Table of maximum zone-centre phonon frequency without LO shift and minimum optical phonon frequency for crystals that contain nitrogen

The table covers 12 crystals that contain nitrogen. Their maximum zone-centre phonon frequency without LO shift and minimum optical phonon frequency were not measured but calculated, using PBEsol as implemented in the unnamed plane-wave code.

```
crystal	structure	max. phonon at Γ, no LO shift (cm⁻¹)	min. optical phonon at Γ (cm⁻¹)
GaCd3N	Pm-3m	370.00	-35.38
Ca2NCl	R-3m	431.22	129.96
Zr3CN	R3m	562.77	108.24
MnCu2N2	P-3m1	570.74	47.69
Ta2NbN3	R32	582.40	220.81
Ti3NbN4	Cmmm	612.92	162.32
Nb2WCN2	Amm2	636.15	158.06
YSc2AlN4	Cm	642.97	178.52
MgHfN2	R-3m	643.15	156.87
ScAlN2	Pmmn	682.71	178.44
Sc2BN3	P4/mmm	925.55	-641.16
Hf2GeN4	P-3m1	951.16	73.05
```

Across these crystals, the minimum optical phonon frequency and the maximum zone-centre phonon frequency without LO shift varied without any clear relation to each other. Of all entries, Hf2GeN4 had the highest maximum zone-centre phonon frequency without LO shift, at 951.16 cm⁻¹, and GaCd3N the lowest, at 370.00 cm⁻¹.

Negative values in the phonon table marked imaginary frequencies. A structure with one of these was not stable as given.